So far I have finished 8 crystals that contain nickel. The table shows their density and formation energy, all calculated with revPBE in SIESTA. Volumes from revPBE are usually slightly larger than measured ones, which makes the densities slightly too low.

| crystal | density (g/cm³) | formation energy (eV/atom) |
|---|---|---|
| NiPdPt2Si4 (Pm) | 9.380 | −0.556 |
| NiPtSiGe (Pmn2_1) | 9.845 | −0.432 |
| Ni2PtRuSi2Ge2 (P1) | 8.745 | −0.406 |
| TiNiSiGe (Pmn2_1) | 6.029 | −0.355 |
| NiPdSiGe (Pmn2_1) | 7.461 | −0.347 |
| CoNi4Si10 (R-3m) | 4.694 | −0.330 |
| CaMg2Ni3H9 (P-3m1) | 3.745 | −0.245 |
| FeNi (R-3m) | 8.127 | −0.011 |

- Of the crystals in the table, FeNi has the highest formation energy (−0.011 eV/atom) and NiPdPt2Si4 the lowest formation energy (−0.556 eV/atom).
- I see a general tendency for a higher formation energy to go with a lower density.
- I note an exception in FeNi compared with TiNiSiGe: its formation energy is higher (−0.011 eV/atom versus −0.355 eV/atom), while its density is higher (8.127 g/cm³ versus 6.029 g/cm³).